This brief covers 9 crystals that contain indium. Their refractive index at 193 nm and median optical transition energy, as listed in the table, were calculated with r2SCAN (shifted to the HSE06 gap) in VASP. The mean atomic mass column follows from the formulas and is not an outcome of the calculations.

<table>
<tr><th>crystal</th><th>structure</th><th>refractive index at 193 nm</th><th>mean atomic mass (u)</th><th>median optical transition energy (eV)</th></tr>
<tr><td>ZnIn2SnSb4</td><td>I-42m</td><td>0.888</td><td>112.60</td><td>3.217</td></tr>
<tr><td>AlGa4In3As8</td><td>Pm</td><td>1.585</td><td>78.11</td><td>4.442</td></tr>
<tr><td>MgZnGa2In2O8</td><td>Pm</td><td>2.026</td><td>41.91</td><td>10.947</td></tr>
<tr><td>InGaZnO4</td><td>R3m</td><td>2.050</td><td>44.85</td><td>10.908</td></tr>
<tr><td>Ga2InAgS4</td><td>I4/m</td><td>2.108</td><td>61.30</td><td>5.068</td></tr>
<tr><td>In2O3</td><td>R-3c</td><td>2.172</td><td>55.53</td><td>9.463</td></tr>
<tr><td>In4Cu4Se7S</td><td>Imm2</td><td>2.404</td><td>81.15</td><td>4.929</td></tr>
<tr><td>CuInS2</td><td>P-4m2</td><td>2.452</td><td>60.62</td><td>5.951</td></tr>
<tr><td>TaNbIn2O8</td><td>P2</td><td>2.807</td><td>52.62</td><td>9.249</td></tr>
</table>

A higher median optical transition energy is, for the most part, accompanied by a lower mean atomic mass. The tendency does not hold for In2O3 and TaNbIn2O8. Although In2O3 has a higher median optical transition energy (9.463 eV, against 9.249 eV for TaNbIn2O8), its mean atomic mass of 55.53 u is higher than the 52.62 u of TaNbIn2O8. The median optical transition energy ranges from 3.217 eV for ZnIn2SnSb4 to 10.947 eV for MgZnGa2In2O8. Averaged over the 4 crystals that contain oxygen, the median optical transition energy is 10.142 eV. For the remaining crystals the mean is 4.721 eV.